## A comparison of defect formation energy and outward shift of the neighbours across point defects in crystals that contain phosphorus

For 9 point defects in crystals that contain phosphorus, we collect here the defect formation energy and outward shift of the neighbours as obtained from PBEsol calculations carried out in GPAW.

| crystal | crystal structure | defect | defect formation energy (eV) | mean outward shift of neighbours (Å) |
|---|---|---|---|---|
| Al2AsP | R3m | As-on-Al antisite (next to 1 As and 3 P), cell of 28 atoms | 2.4 | 0.128 |
| AlInAsP | Cc | Al-on-As antisite, cell of 32 atoms | 3.1 | 0.064 |
| Al3As2P | P3m1 | As-on-P antisite, cell of 24 atoms | 0.3 | 0.055 |
| B6P | R-3m | B vacancy (next to 6 B), cell of 27 atoms | 4.6 | 0.031 |
| SiP2 | Pa-3 | Si-on-P antisite, cell of 24 atoms | 1.6 | 0.008 |
| BaLi4P2 | I4_1/amd | Ba vacancy, cell of 27 atoms | 5.0 | 0.007 |
| AlB3P4 | P-43m | B vacancy, cell of 31 atoms | 2.0 | -0.016 |
| Sr3P4 | Fdd2 | P vacancy (7-fold site), cell of 27 atoms | 1.7 | -0.088 |
| Al2InAsP2 | Imm2 | As vacancy, cell of 29 atoms | 2.7 | -0.225 |

Within this table, the outward shift of the neighbours and the defect formation energy show no clear relation to each other. At one end of the range stands the As-on-Al antisite in Al2AsP, with an outward shift of the neighbours of 0.128 Å, and at the other the As vacancy in Al2InAsP2, with -0.225 Å.

These energies describe neutral defects and are referred to the pure elements as the source and sink of atoms.